This table summarizes calculated values of Young's modulus and minimum optical phonon frequency for 9 crystals of three elements. Each value comes from PET-OMAD-S, as implemented in UPET.

| crystal | structure | Young's modulus (GPa) | min. optical phonon at Γ (cm⁻¹) |
|---|---|---|---|
| AlCuIr | half-Heusler | 42 | 190.4 |
| Au2SnBi | P-6m2 | 55 | 55.1 |
| HfZnAu2 | Heusler | 67 | 85.3 |
| Cd2SnSe3 | I4/mmm | 70 | 30.5 |
| GaAuTe2 | R-3m | 76 | 61.3 |
| Ga6As5P | P3m1 | 96 | 36.5 |
| IrMoO5 | Amm2 | 215 | 86.7 |
| TiMo2N | P4/nmm | 294 | 105.0 |
| Zr2TiN3 | I4/mmm | 347 | 167.9 |

The highest minimum optical phonon frequency in the table belongs to AlCuIr (190.4 cm⁻¹), and the lowest to Cd2SnSe3 (30.5 cm⁻¹). There is no evident connection here between the Young's modulus and the minimum optical phonon frequency.